# Niobium-doped crystals: density of states near the Fermi level and change in volume per atom

Calculations with PBE, run in VASP 6.6.1, provide the density of states near the Fermi level and change in volume per atom of the 14 niobium-doped crystals in the table below.

```
crystal    crystal structure                                                                defect  DOS within 0.4 eV of the Fermi level (states/eV per atom)  change in volume (%)
Ta                       bcc                                            Nb-doped, cell of 32 atoms                                                       1.32                 −0.05
Mo5Si3              P6_3/mcm                                            Nb-doped, cell of 32 atoms                                                       0.81                  0.52
Hf3Ge2                P4/mbm                                            Nb-doped, cell of 30 atoms                                                       0.61                 −0.65
TaWMo2               Heusler                                            Nb-doped, cell of 32 atoms                                                       0.49                  0.40
TiN                   I4/mmm  Nb-doped, +2.25% biaxial strain in the (001) plane, cell of 32 atoms                                                       0.45                  0.46
TaVC2                   R-3m                                            Nb-doped, cell of 28 atoms                                                       0.44                 −0.03
Li2PtOsO6                R-3                                            Nb-doped, cell of 40 atoms                                                       0.37                  0.91
ZrHfTiN3                P3m1                                            Nb-doped, cell of 24 atoms                                                       0.36                 −0.73
Hf3N2                   R-3m                                            Nb-doped, cell of 35 atoms                                                       0.35                 −0.56
TiSi2                   Fddd                                            Nb-doped, cell of 36 atoms                                                       0.35                  0.33
ZrTa2WC4                Cmmm                                            Nb-doped, cell of 32 atoms                                                       0.32                  0.48
Ta2WMoN4               P-6m2                                            Nb-doped, cell of 32 atoms                                                       0.32                  0.30
HfOs                    R-3m     Nb-doped, +2% biaxial strain in the (111) plane, cell of 32 atoms                                                       0.23                 −0.26
Ba2TaSnO6             P4/mmm                                            Nb-doped, cell of 40 atoms                                                       0.12                 −0.27
```

Across the table, the change in volume per atom and the density of states near the Fermi level vary without any evident connection. The 4 crystals that contain hafnium have a mean change in volume per atom of −0.55 %, the others a mean of 0.30 %. Of all entries, Nb-doped Li2PtOsO6 has the largest change in volume per atom, at 0.91 %, and Nb-doped ZrHfTiN3 the smallest change in volume per atom, at −0.73 %.